**Calculated maximum gap near the Fermi level, change in volume per atom and distance to the site's neighbours of point defects in crystals that contain copper**

Here 12 point defects in crystals that contain copper are compared by their maximum gap near the Fermi level, change in volume per atom and distance to the site's neighbours, each value calculated with PBEsol as implemented in the unnamed plane-wave code.

```json
[
  {"crystal": "BaScCuSe3", "crystal structure": "Cmcm", "defect": "25% Pb", "max. gap near the Fermi level (eV)": 0.6, "change in volume (%)": 5.08, "mean distance to neighbours (Å)": 2.798},
  {"crystal": "Cu2O", "crystal structure": "Pn-3m", "defect": "In-doped, cell of 48 atoms", "max. gap near the Fermi level (eV)": 0.6, "change in volume (%)": 2.42, "mean distance to neighbours (Å)": 2.318},
  {"crystal": "Mg2InCuS4", "crystal structure": "I-42m", "defect": "Cd-doped, cell of 32 atoms", "max. gap near the Fermi level (eV)": 0.9, "change in volume (%)": 3.24, "mean distance to neighbours (Å)": 2.522},
  {"crystal": "GaCuSe2", "crystal structure": "I-42d", "defect": "C-doped, cell of 40 atoms", "max. gap near the Fermi level (eV)": 0.2, "change in volume (%)": -2.98, "mean distance to neighbours (Å)": 1.929},
  {"crystal": "Cu2ZnSnS4", "crystal structure": "I-4", "defect": "25% I", "max. gap near the Fermi level (eV)": 0.5, "change in volume (%)": 13.95, "mean distance to neighbours (Å)": 2.864},
  {"crystal": "Cu2ZnSnSe4", "crystal structure": "I-42m", "defect": "Mg-doped, cell of 32 atoms", "max. gap near the Fermi level (eV)": 0.2, "change in volume (%)": 2.40, "mean distance to neighbours (Å)": 2.559},
  {"crystal": "YCuO2", "crystal structure": "R-3m", "defect": "Ag-doped, cell of 28 atoms", "max. gap near the Fermi level (eV)": 2.6, "change in volume (%)": 0.80, "mean distance to neighbours (Å)": 2.018},
  {"crystal": "Cu2SiS3", "crystal structure": "Cmc2_1", "defect": "Cd-doped, cell of 36 atoms", "max. gap near the Fermi level (eV)": 0.6, "change in volume (%)": 2.42, "mean distance to neighbours (Å)": 2.504},
  {"crystal": "Cs2NbCuSe4", "crystal structure": "Fddd", "defect": "25% Zn", "max. gap near the Fermi level (eV)": 1.5, "change in volume (%)": 0.99, "mean distance to neighbours (Å)": 2.437},
  {"crystal": "CdCu2GeS4", "crystal structure": "Pmn2_1", "defect": "Bi-doped, cell of 32 atoms", "max. gap near the Fermi level (eV)": 0.6, "change in volume (%)": 3.22, "mean distance to neighbours (Å)": 2.617},
  {"crystal": "GaCuO2", "crystal structure": "Pna2_1", "defect": "25% Al", "max. gap near the Fermi level (eV)": 0.3, "change in volume (%)": -1.57, "mean distance to neighbours (Å)": 1.782},
  {"crystal": "CaCu2S2", "crystal structure": "P-3m1", "defect": "O-doped, cell of 45 atoms", "max. gap near the Fermi level (eV)": 1.1, "change in volume (%)": 0.67, "mean distance to neighbours (Å)": 2.415}
]
```

Reading down the column, Cu2ZnSnS4 with 25% I has the largest change in volume per atom, 13.95 %, and C-doped GaCuSe2 the smallest, −2.98 %. Next, set distance to the site's neighbours against change in volume per atom. On the whole, the crystals with a larger distance to the site's neighbours are those with a larger change in volume per atom. Compare Cs2NbCuSe4 with 25% Zn with In-doped Cu2O. With 2.437 Å against 2.318 Å, Cs2NbCuSe4 with 25% Zn has the larger distance to the site's neighbours, and still its change in volume per atom is smaller: 0.99 % against 2.42 %. Splitting the table helps. For the 5 crystals that contain sulfur, the mean change in volume per atom is 4.70 %, and for the remaining ones it is 1.02 %.